This table holds calculated values for 9 crystals that contain oxygen. It gives their band gap on the k-point mesh, net spin moment per atom and volume per atom. PBE+U in VASP was used. Zero stands for any gap under 0.1 eV.

| crystal | gap on the k-point mesh (eV) | net moment per atom (μB) | volume per atom (Å³) |
|---|---|---|---|
| V2Fe3O8 (Cmce) | 2.06 | 0.923 | 12.0 |
| Mn3PbO7 (P2_1/m) | 0.00 | 0.819 | 11.8 |
| BaMn2B2O7 (P1) | 0.68 | 0.667 | 16.1 |
| Na2Ni2Si2O7 (Ama2) | 3.40 | 0.308 | 12.8 |
| V8MnHg3O16 (Pm) | 0.76 | 0.250 | 12.5 |
| YNb2CoO8 (P2/c) | 1.20 | 0.000 | 12.3 |
| Ca2GaCoO5 (Ima2) | 0.76 | 0.000 | 12.4 |
| Cr2TlCoO6 (C2/m) | 1.20 | 0.000 | 12.3 |
| Sr2CoGe2O7 (P-42_1m) | 2.22 | 0.000 | 15.4 |

Split the table into the 4 crystals that contain cobalt and the rest. The mean net spin moment per atom is 0.000 μB for the first group and 0.593 μB for the second. Knowing the volume per atom does not help to predict the net spin moment per atom in this set. The results say nothing about whether each crystal can be made. Some of them exist only on paper.